# Calculated maximum zone-centre phonon frequency without LO shift and longitudinal speed of sound for crystals that contain tantalum

Below are calculated maximum zone-centre phonon frequency without LO shift and longitudinal speed of sound for 10 crystals that contain tantalum. Method: PET-OMat-S, program: UPET.

| crystal | structure | max. phonon at Γ, no LO shift (cm⁻¹) | longitudinal speed of sound (km/s) |
|---|---|---|---|
| TaPt3 | Cu3Au type | 157.6 | 4.3 |
| TaW4Mo3 | Cmmm | 233.4 | 5.2 |
| TaCo3 | Cu3Au type | 244.6 | 5.6 |
| TaNb5As3P3 | Cm | 384.1 | 6.2 |
| Ta2Nb3N5 | P-6m2 | 641.7 | 7.6 |
| Ta5WC6 | C2/m | 655.0 | 6.2 |
| Ta2NbN3 | Pmc2_1 | 666.0 | 6.7 |
| Li8TaO6 | R-3 | 676.5 | 6.4 |
| Ti2TaRuO8 | Pmmm | 738.8 | 7.3 |
| TaVO4 | P-42_1m | 817.2 | 6.8 |

The highest maximum zone-centre phonon frequency without LO shift belongs to TaVO4 (817.2 cm⁻¹), the lowest to TaPt3 (157.6 cm⁻¹). Maximum zone-centre phonon frequency without LO shift and longitudinal speed of sound tend to move together here. The crystals with a higher maximum zone-centre phonon frequency without LO shift mostly show a higher longitudinal speed of sound.

Li8TaO6 and Ta2Nb3N5 go against this. Li8TaO6 has the higher maximum zone-centre phonon frequency without LO shift of the two (676.5 cm⁻¹ against 641.7 cm⁻¹), yet its longitudinal speed of sound is lower: 6.4 km/s against 7.6 km/s. The 3 crystals that contain oxygen have a mean maximum zone-centre phonon frequency without LO shift of 744.2 cm⁻¹, the others one of 426.1 cm⁻¹.